## Calculated band gaps of crystals of space group R3m that contain selenium

Calculations with r2SCAN in the unnamed code supply the band gaps of 7 crystals of space group R3m that contain selenium, and these values make up the table below. Before these calculations, the structures were relaxed with a different method, PBEsol. The column of mean atomic masses is derived from the formulas and not from the calculations.

| crystal | band gap (eV) | mean atomic mass (u) |
|---|---|---|
| Zn5Se2S3 | 2.1 | 58.1 |
| Mg5Zn3Se8 | 0.7 | 59.3 |
| Cd5Se2S3 | 1.2 | 81.6 |
| ZnHgSeS | 0.7 | 94.3 |
| ZnCdTeSe | 1.3 | 96.1 |
| Hg5Se2S3 | 0.0 | 125.7 |
| Hg5Te2Se2S | 0.0 | 144.8 |

A general tendency may be observed here: the higher the mean atomic mass, the smaller, as a rule, the band gap. One exception is ZnCdTeSe. Its mean atomic mass of 96.1 u exceeds the 59.3 u of Mg5Zn3Se8, while its band gap, at 1.3 eV, is larger than that of Mg5Zn3Se8, at 0.7 eV.